We computed the densities of states near the Fermi level of 18 crystals of space group P2/m with LDA in FLEUR MaX-R8.1. The values are listed below. Before these calculations, the structures were relaxed with a different method, rev-vdW-DF2. The mean atomic mass is given for reference. It depends only on the formula and was not computed.

| crystal | mean atomic mass (u) | DOS within 0.2 eV of the Fermi level (states/eV per atom) |
|---|---|---|
| ReSnSe4 | 103.5 | 0.83 |
| ZrMoTe4 | 116.3 | 0.71 |
| VPtTe2Se2 | 109.9 | 0.63 |
| ReSnS4 | 72.2 | 0.62 |
| ZrMoSe4 | 83.8 | 0.61 |
| PtMoSe4 | 101.2 | 0.61 |
| PtWTe2Se2 | 132.0 | 0.61 |
| PtReSe4 | 116.2 | 0.60 |
| TiSnTe4 | 112.8 | 0.58 |
| PtReS4 | 84.9 | 0.55 |
| TaPtS4 | 84.0 | 0.55 |
| PtWSe4 | 115.8 | 0.55 |
| TaRuTe4 | 132.1 | 0.46 |
| CrPtTe4 | 126.2 | 0.40 |
| MoSnS4 | 57.1 | 0.40 |
| WPbSe4 | 117.8 | 0.35 |
| WSnS4 | 71.8 | 0.27 |
| PdPtS4 | 71.6 | 0.23 |

The highest density of states near the Fermi level in the table belongs to ReSnSe4, with 0.83 states/eV per atom, and the lowest density of states near the Fermi level to PdPtS4, with 0.23 states/eV per atom. For these crystals, the mean atomic mass and the density of states near the Fermi level appear to vary independently of each other. Although the mean atomic mass of PtReSe4 (116.2 u) is close to that of WPbSe4 (117.8 u), the two differ clearly in density of states near the Fermi level, with 0.60 states/eV per atom and 0.35 states/eV per atom.